# Calculated values: band gap, volume per atom and effective hole mass of crystals that contain tantalum

Below are 11 crystals that contain tantalum with their band gap, volume per atom and effective hole mass. The values come from calculations with r2SCAN, run in VASP 6.6.1. The mean atomic mass is not a calculated result. It follows from the formula.

| crystal | structure | band gap (eV) | volume per atom (Å³) | hole mass (mₑ) | mean atomic mass (u) |
|---|---|---|---|---|---|
| TaTlO3 | Fd-3m | 0.58 | 15.206 | 0.768 | 86.67 |
| KTaS3 | R3m | 0.78 | 23.444 | 0.674 | 63.25 |
| TaSN | C2/m | 1.29 | 19.523 | 1.106 | 75.67 |
| Mg2TaN3 | C2/m | 1.51 | 10.379 | 0.513 | 45.26 |
| TaCu3SeS3 | R3m | 2.00 | 21.215 | 0.757 | 68.34 |
| TaVBi2O8 | I-4m2 | 3.05 | 15.088 | 0.782 | 64.82 |
| Ta2Nb4O15 | Cm | 3.13 | 12.873 | 2.005 | 46.36 |
| Ta2Zn4O9 | P-3c1 | 3.51 | 10.991 | 1.481 | 51.16 |
| Li2Ta4O11 | R-3c | 3.93 | 12.065 | 1.375 | 53.75 |
| Ba3CaTa2O9 | P6_3/mmc | 4.17 | 15.641 | 2.804 | 63.86 |
| YTaO4 | C2/c | 4.60 | 12.298 | 1.851 | 55.64 |

Of these crystals, Ba3CaTa2O9 has the largest effective hole mass, at 2.804 mₑ. Mg2TaN3 has the smallest effective hole mass, at 0.513 mₑ. In general, the larger the band gap, the larger the effective hole mass. An exception is Mg2TaN3. It has a larger band gap than TaTlO3 (1.51 eV and 0.58 eV), yet a smaller effective hole mass (0.513 mₑ and 0.768 mₑ). TaCu3SeS3 and TaSN break the tendency too. TaCu3SeS3 has the larger band gap, 2.00 eV against 1.29 eV. Yet its effective hole mass is smaller: 0.757 mₑ against 1.106 mₑ. The table can be split by whether the crystals contain oxygen. The 7 that do have a mean effective hole mass of 1.581 mₑ. The others have a mean of 0.763 mₑ.